A table of band gap and formation energy for crystals that contain strontium

Below are the band gap and formation energy of 11 crystals that contain strontium. None of these numbers comes from experiment. They were all calculated in Quantum ESPRESSO 7.5 at the PBEsol level.

| crystal | band gap (eV) | formation energy (eV/atom) |
|---|---|---|
| BaSr3F8 (R-3m) | 6.740 | -3.935 |
| SrZrHfPbO6 (F-43m) | 3.023 | -2.972 |
| Ba3SrSn4O12 (Im-3m) | 0.831 | -2.259 |
| SrHfMo2P6 (Pma2) | 0.000 | -0.701 |
| Sr3Ca3Hg4 (Amm2) | 0.000 | -0.493 |
| SrHfBiSb (R3m) | 0.000 | -0.645 |
| SrPd5 (P6/mmm) | 0.000 | -0.334 |
| Sr2NbRuO6 (P4/mbm) | 0.000 | -2.498 |
| SrSn2PbSe6 (P4/mmm) | 0.000 | -0.377 |
| BaSrHg10 (P6/mmm) | 0.000 | -0.293 |
| SrCaRu2O6 (I-42m) | 0.000 | -1.879 |

For BaSrHg10 the formation energy is -0.293 eV/atom. No crystal in the table goes above that. For BaSr3F8 it is -3.935 eV/atom, and none goes below. The band gap and the formation energy tend to move in opposite directions in this table. A crystal with a larger band gap will most often have a lower formation energy. A few may break the pattern. The trend does not hold for every pair. Compare Ba3SrSn4O12 with Sr2NbRuO6. The band gap of Ba3SrSn4O12 is 0.831 eV, that of Sr2NbRuO6 is 0.000 eV. But the formation energy of Ba3SrSn4O12 is higher, at -2.259 eV/atom against -2.498 eV/atom.